### Calculated distance to the site's neighbours and maximum gap near the Fermi level of point defects in crystals that contain selenium

The table below gives the calculated distance to the site's neighbours and maximum gap near the Fermi level of 13 point defects in crystals that contain selenium, obtained with PBEsol in VASP 6.6.1.

```
crystal,crystal structure,defect,mean distance to neighbours (Å),max. gap near the Fermi level (eV)
Zn5TeSe2S2,I-4m2,20% Al,2.3491,0.9
Mg2Zn2Se3S,P3m1,25% Al,2.4553,1.0
As2Se3,–,"12.5% Si, sheet",2.4882,0.7
Cd5Se4S,R3m,"Ag-doped, cell of 30 atoms",2.5705,0.2
Mg4TeSe3,P-43m,"As-doped, cell of 32 atoms",2.6118,1.4
In2CdSe4,Aem2,12.5% Sn,2.6956,0.4
Cd6Se5S,Cm,20% Cl,2.7383,0.4
GaIn3Se4,–,"16.7% Sn, sheet",2.7414,1.0
CdPb4SeS4,Cm,25% P,2.8252,0.3
Sb4Te4SeS,–,"Zn-doped, sheet, cell of 20 atoms",2.9573,0.7
MgSe,zinc blende,6.25% I,2.9821,2.4
Pb2TeSe,R-3m,"Li-doped, cell of 28 atoms",3.0174,0.6
BiSbSe3,–,"Zn-doped, sheet, cell of 35 atoms",3.1570,0.7
```

We see no obvious link between maximum gap near the Fermi level and distance to the site's neighbours in this set.